### Calculated Young's modulus and lattice parameter a of crystals of the CsCl type

The table lists Young's modulus and lattice parameter a for 9 crystals of the CsCl type. All values were calculated with PET-MAD-S 1.6 in UPET 0.3.1.

| crystal | Young's modulus (GPa) | a (Å) |
|---|---|---|
| OsSi | 356.17 | 2.9308 |
| ScRu | 143.52 | 3.1949 |
| InRh | 133.83 | 3.2074 |
| BeAu | 115.61 | 2.9651 |
| ScCd | 89.63 | 3.5324 |
| YZn | 85.58 | 3.5682 |
| CuHg | 54.16 | 3.1882 |
| ThBi | 38.97 | 3.9429 |
| InI | 21.14 | 4.2259 |

As a rule, the entries with a higher Young's modulus are those with a smaller lattice parameter a. The trend does not hold for ScRu and BeAu. Although the Young's modulus of ScRu is higher (143.52 GPa versus 115.61 GPa), its lattice parameter a is larger (3.1949 Å versus 2.9651 Å). Young's modulus ranges from 21.14 GPa for InI up to 356.17 GPa for OsSi.